Calculated surface energy and mean nearest-neighbour distance of films that contain oxygen

The table lists the surface energy and mean nearest-neighbour distance of 11 films that contain oxygen. All values were calculated with PET-MAD-S 1.6 in UPET.

```
crystal	crystal structure	film	surface energy (J/m²)	mean nearest-neighbour distance (Å)
LaYV2O8(100)	I-4m2	7.3 Å	0.5	1.81
Ta2O5(010)	Cmmm	6.6 Å	0.8	1.92
NaNbO3(11-20)	R3c	5.5 Å	0.9	1.97
IrWO4(010)	Cmmm	13.5 Å	1.0	1.95
HfTa2NbO8(010)	Imm2	7.0 Å	1.0	1.96
Sr2MgB2O6(100)	C2/m	11.8 Å	1.1	1.66
ZrHfO4(010)	Pmmn	3.6 Å	1.1	1.99
CoSbO4(110)	Imma	8.4 Å	1.2	1.90
LaAlO3(11-20)	R-3c	10.8 Å	1.6	1.97
Ti2GeO6(001)	C2	5.9 Å	1.8	1.69
NbWO4(100)	Cmmm	10.5 Å	1.9	1.96
```

Sort the crystals by mean nearest-neighbour distance. The surface energy then rises and falls without a clear trend. NbWO4(100) has the highest surface energy in the table, 1.9 J/m². The lowest surface energy belongs to LaYV2O8(100), with 0.5 J/m².